**Point defects in crystals that contain copper compared by distance to the site's neighbours and maximum atomic spin moment**

The table lists distance to the site's neighbours and maximum atomic spin moment for 11 point defects in crystals that contain copper. All values were calculated with r2SCAN+rVV10 in the unnamed code.

```
crystal     crystal structure                                                              defect  mean distance to neighbours (Å)  max. spin moment of an atom (μB)
Ba2CuO2F                 R-3m                                          Mg-doped, cell of 42 atoms                            1.875                             0.049
CuCSN                     R3m                                          Al-doped, cell of 52 atoms                            1.725                             0.460
CuSiO3                   Pmma                                                            12.5% Al                            1.762                             0.693
Cu2ZnSnSe4              I-42m                                          Nb-doped, cell of 40 atoms                            2.485                             0.725
Zn2AlCuS4               I-42m                                          Ti-doped, cell of 40 atoms                            2.353                             0.820
CuInS2                  I-42d                                          Ni-doped, cell of 40 atoms                            2.249                             1.332
CuHClF                    R3m  Co-doped, −1% biaxial strain in the (0001) plane, cell of 32 atoms                            2.263                             1.842
Cu                        fcc                                                             12.5% V                            2.560                             2.257
CrCuS2                    R3m                                          Sn-doped, cell of 28 atoms                            2.666                             2.712
CuSbS2                   Pnma                                          Mn-doped, cell of 32 atoms                            2.388                             4.170
Cu2ZnSnS4                 I-4                                          Mn-doped, cell of 32 atoms                            2.387                             4.248
```

Distance to the site's neighbours and maximum atomic spin moment tend to move together. Where the distance to the site's neighbours is larger, the maximum atomic spin moment is mostly larger. Not every crystal fits. Nb-doped Cu2ZnSnSe4 has a larger distance to the site's neighbours than Co-doped CuHClF (2.485 Å against 2.263 Å), but a smaller maximum atomic spin moment (0.725 μB against 1.842 μB). Sn-doped CrCuS2 has the largest distance to the site's neighbours in the table, at 2.666 Å. Al-doped CuCSN has the smallest distance to the site's neighbours, at 1.725 Å.